Calculations with r2SCAN in the unnamed plane-wave code gave the density and maximum zone-centre phonon frequency without LO shift of 9 crystals of space group R3m that contain selenium, which are listed in the table. These calculations did not show whether all of these crystals can be made, and some exist only on paper.

```
crystal     density (g/cm³)  max. phonon at Γ, no LO shift (cm⁻¹)
Zn4CdSe2S3             4.75                                338.16
Cd5Se2S3               5.07                                290.84
Cd5TeSeS3              5.15                                288.01
Zn5Te2Se2S             5.26                                313.89
Zn5Cd2Se7              5.37                                239.96
CdSe                   5.51                                195.26
GeSnTeSe               5.85                                178.38
ZnTlAsSe               6.54                                218.77
Hg5Te2Se2S             7.72                                243.34
```

The density mostly fell as the maximum zone-centre phonon frequency without LO shift rose across the table. Hg5Te2Se2S (maximum zone-centre phonon frequency without LO shift 243.34 cm⁻¹, density 7.72 g/cm³) and CdSe (maximum zone-centre phonon frequency without LO shift 195.26 cm⁻¹, density 5.51 g/cm³) did not fit: the crystal with the higher maximum zone-centre phonon frequency without LO shift had the higher density. The mean maximum zone-centre phonon frequency without LO shift was 294.85 cm⁻¹ for the 5 crystals that contain sulfur and 208.09 cm⁻¹ for all other entries. Zn5Cd2Se7 and Hg5Te2Se2S had nearly the same maximum zone-centre phonon frequency without LO shift (239.96 cm⁻¹ and 243.34 cm⁻¹) but clearly different densities (5.37 g/cm³ and 7.72 g/cm³).